Table of volume per atom, density and band gap: crystals of space group I4/mmm that contain oxygen

For 9 crystals of space group I4/mmm that contain oxygen, volume per atom, density and band gap were calculated with PBE, using VASP 6.6.1. The table gives the results.

```
crystal        volume per atom (Å³)  density (g/cm³)  band gap (eV)
Ba4Sb2O                        37.4              5.1          0.643
Sr3V2O7                        12.7              5.2          0.000
Y2CuO4                         12.6              5.8          0.000
Ba4ZrTiSn2O12                  14.4              6.5          1.796
Ce2ZrO6                        12.8              6.8          1.907
Zr3Hf2O10                      11.1              7.9          3.370
Ba2SrHf4SnO12                  14.5              8.0          3.462
Tb2BiO2                        21.0              8.8          0.000
Pb4Sb2O                        29.1              8.9          0.000
```

In this table, density and volume per atom show no clear relation. Density comes from mean atomic mass over volume per atom. Taking u and Å³, the factor 1.6605 converts the result to g/cm³. Ba4Sb2O has the largest volume per atom in the table, 37.4 Å³. Zr3Hf2O10 has the smallest, 11.1 Å³.